Young's modulus and volume per atom of crystals of space group Imm2

Listed below are Young's modulus and volume per atom of 12 crystals of space group Imm2. Every value was calculated with PET-MAD-S 1.6 using UPET.

| crystal | Young's modulus (GPa) | volume per atom (Å³) |
|---|---|---|
| VMoN2 | 449 | 9.3 |
| TaNb2CN2 | 330 | 11.0 |
| Ta2NbWO8 | 274 | 11.6 |
| CaGe6N8 | 146 | 13.7 |
| GeSnPb2C2 | 99 | 21.7 |
| Ge3Sn2C | 95 | 22.1 |
| ZnAg3 | 85 | 16.6 |
| Ga3Bi2P | 75 | 27.6 |
| Zn4CdTe4S | 60 | 27.8 |
| GaInTlSb3 | 54 | 33.7 |
| Zn3Cd2Te4Se | 52 | 29.8 |
| Hg3Te2Se | 32 | 33.6 |

- The Young's modulus and the volume per atom tend to move in opposite directions: a crystal whose Young's modulus is higher usually has a smaller volume per atom.
- GeSnPb2C2 runs against this: its Young's modulus is higher than that of ZnAg3 (99 GPa against 85 GPa), yet its volume per atom, 21.7 Å³, is larger than the 16.6 Å³ of ZnAg3.
- Of the crystals in the table, GaInTlSb3 has the largest volume per atom, 33.7 Å³, and VMoN2 the smallest volume per atom, 9.3 Å³.
- The 3 crystals that contain nitrogen have a mean volume per atom of 11.3 Å³, the others one of 24.9 Å³.